For 15 crystals that contain selenium, the table gives the shear moduli as calculated with Stillinger-Weber using LAMMPS 22 Jul 2025. Mean atomic masses come from the chemical formulas, not from the calculations.

| crystal | mean atomic mass (u) | shear modulus (GPa) |
|---|---|---|
| Hg5Te3Se2 (Cm) | 154.37 | 16 |
| Hg3TeSe2 (P3m1) | 147.89 | 17 |
| Hg5TeSe4 (Imm2) | 144.64 | 18 |
| Zn3Hg3Te4Se2 (Cm) | 122.19 | 20 |
| CdHg4Se5 (Imm2) | 130.96 | 21 |
| Zn3Cd2Te4Se (R3m) | 101.03 | 22 |
| Zn3Cd2Te4Se (Imm2) | 101.03 | 22 |
| CdHg2Se3 (Cm) | 125.08 | 23 |
| Cd3HgTe2SeS (Cm) | 113.01 | 23 |
| Hg6SeS5 (P-4m2) | 120.23 | 23 |
| Cd2TeSe (P-4m2) | 107.85 | 24 |
| ZnCdHgSe3 (Cm) | 102.55 | 25 |
| Zn3Cd2Te2Se3 (R3m) | 91.31 | 26 |
| Cd3TeSeS (Cc) | 95.98 | 29 |
| ZnCd3Se2S2 (Pmm2) | 78.08 | 36 |

At 36 GPa, the shear modulus of ZnCd3Se2S2 is the highest in the table. That of Hg5Te3Se2, at 16 GPa, is the lowest. A higher mean atomic mass mostly goes with a lower shear modulus. One exception is CdHg2Se3. It has a higher mean atomic mass than Zn3Cd2Te4Se (R3m), 125.08 u against 101.03 u, but a higher shear modulus, 23 GPa against 22 GPa.